This table holds defect formation energy and density of states near the Fermi level for 20 point defects in crystals that contain aluminium. The values come from PBEsol calculations in VASP.

| crystal | crystal structure | defect | defect formation energy (eV) | DOS within 0.4 eV of the Fermi level (states/eV per atom) |
|---|---|---|---|---|
| TiAl | WC type | Al-on-Ti antisite, cell of 36 atoms | -1.1 | 0.9 |
| AlFe2Mo | I4/mmm | Al-on-Mo antisite, cell of 32 atoms | -1.1 | 0.7 |
| Al3Ga3PN5 | P3m1 | N interstitial, cell of 37 atoms | -0.8 | 0.1 |
| Al6Ga | C2/m | Ga-on-Al antisite (next to 10 Al and 2 Ga), cell of 35 atoms | 0.0 | 0.4 |
| AlBSbAs | Pmm2 | Sb-on-As antisite, cell of 32 atoms | 0.6 | 0.1 |
| Al7Ga | Cmmm | Ga vacancy, cell of 31 atoms | 0.6 | 0.4 |
| Al10Ni3Rh2 | P4/mmm | Ni-on-Rh antisite, cell of 30 atoms | 0.9 | 0.4 |
| MgAl3 | Cmmm | Mg vacancy, cell of 31 atoms | 0.9 | 0.4 |
| AlCuAg | Imm2 | Ag vacancy, cell of 26 atoms | 0.9 | 0.2 |
| TiAl2 | Cmcm | Al vacancy (next to 6 Al and 6 Ti), cell of 35 atoms | 1.8 | 0.7 |
| Hf2Al3 | Fdd2 | Al vacancy (11-fold site), cell of 29 atoms | 1.8 | 0.6 |
| Zr4Al2CN | P-3m1 | C-on-N antisite, cell of 32 atoms | 1.8 | 0.4 |
| AlFe3 | Cu3Au type | Fe vacancy, cell of 31 atoms | 1.9 | 0.8 |
| ZnAl4Pd | R-3m | Zn-on-Pd antisite, cell of 24 atoms | 2.1 | 0.3 |
| LiAl2Rh | Heusler | Al-on-Rh antisite, cell of 32 atoms | 2.1 | 0.3 |
| Ti3TaAl8 | Imm2 | Al vacancy (site 4 of 8), cell of 23 atoms | 2.4 | 0.5 |
| Ti2NbAl9 | C2/m | Ti vacancy, cell of 35 atoms | 2.5 | 0.4 |
| SrCaZr2Al8 | R3m | Al interstitial, cell of 37 atoms | 3.1 | 0.4 |
| AlRe2B2 | Cmmm | C interstitial, cell of 26 atoms | 3.1 | 0.3 |
| LaAlGe | P-6m2 | La vacancy, cell of 23 atoms | 3.9 | 0.4 |

Across these entries, defect formation energy and density of states near the Fermi level vary without a clear connection. Mean defect formation energy: -0.1 eV for the 3 crystals that contain gallium, 1.6 eV for the rest.

All defects are neutral. Their energies refer to exchange of atoms with the pure elements.